## Calculated work function and density of states near the Fermi level for films with (111) faces

This table holds calculated work function and density of states near the Fermi level for 12 films with (111) faces. The method was LDA, run in GPAW. The calculations used structures already relaxed with a different method, PBEsol.

| crystal | crystal structure | film | work function (eV) | DOS within 0.2 eV of the Fermi level (states/eV per atom) |
|---|---|---|---|---|
| Pd(111) | – | 11 Å, Pd at the surface | 5.6 | 2.2 |
| CeAl3(111) | – | 10 Å, Ce at the surface | 3.6 | 1.4 |
| Pt2Rh3(111) | – | 11 Å, Pt at the surface | 6.0 | 1.2 |
| CeYAl6(111) | – | 10 Å, Y at the surface | 4.1 | 1.0 |
| Cr(111) | – | 7 Å, Cr at the surface | 4.5 | 1.0 |
| LaCeAl6(111) | – | 10 Å, La at the surface | 3.3 | 0.9 |
| CeMgAl6(111) | – | 10 Å, Mg at the surface | 4.2 | 0.9 |
| Sc3Al2Ni3(111) | – | 10 Å, Ni at the surface | 4.5 | 0.8 |
| TiZn3(111) | Cu3Au type | 8.9 Å | 4.4 | 0.8 |
| CoSi2(111) | fluorite | 9.2 Å | 5.3 | 0.7 |
| NiSi2(111) | fluorite | 6.2 Å | 4.7 | 0.4 |
| Cu(111) | fcc | 8.2 Å | 5.2 | 0.3 |

Sorting by work function does not sort by density of states near the Fermi level. In this set they seem unrelated. The highest density of states near the Fermi level belongs to Pd(111), with 2.2 states/eV per atom. The lowest density of states near the Fermi level belongs to Cu(111), with 0.3 states/eV per atom.